Crystals that contain tantalum: calculated minimum direct gaps

This table gives minimum direct gaps for 13 crystals that contain tantalum. The values are not measured. They were calculated with PBE, using GPAW. The crystal structures were relaxed beforehand with a different method, PBEsol. The mean atomic mass follows from the chemical formula alone, so it is not a calculated result.

```
crystal              minimum direct gap (eV)  mean atomic mass (u)
LaScTa2O8 (P2)                         4.052                  56.1
Li2TaNbO6 (C2)                         3.860                  38.4
Na2Li2Ta3NbO12 (R3)                    3.275                  44.4
Li2Ta2PbO7 (I4/mmm)                    2.855                  57.9
TaNbO5 (P2_1/m)                        2.811                  50.6
TaAlO4 (I4_1md)                        2.678                  45.3
Rb3TaNb2O9 (Cm)                        2.546                  51.1
TaV2SbO10 (P4)                         2.271                  40.3
LiTa2AgO6 (R32)                        1.981                  57.3
TaNbV2O10 (P4)                         1.789                  38.3
Mg2TaAlO6 (Fm-3m)                      1.697                  35.3
Sr2ScTaO6 (Amm2)                       1.555                  49.7
Ta3NbSe16I2 (F222)                     0.211                  97.9
```

Among these crystals, the minimum direct gap ranges from 0.211 eV for Ta3NbSe16I2 to 4.052 eV for LaScTa2O8. There is no clear trend linking the minimum direct gap to the mean atomic mass in this set of crystals. Some of these crystals exist only on paper. Calculations like these do not show which of them can be made.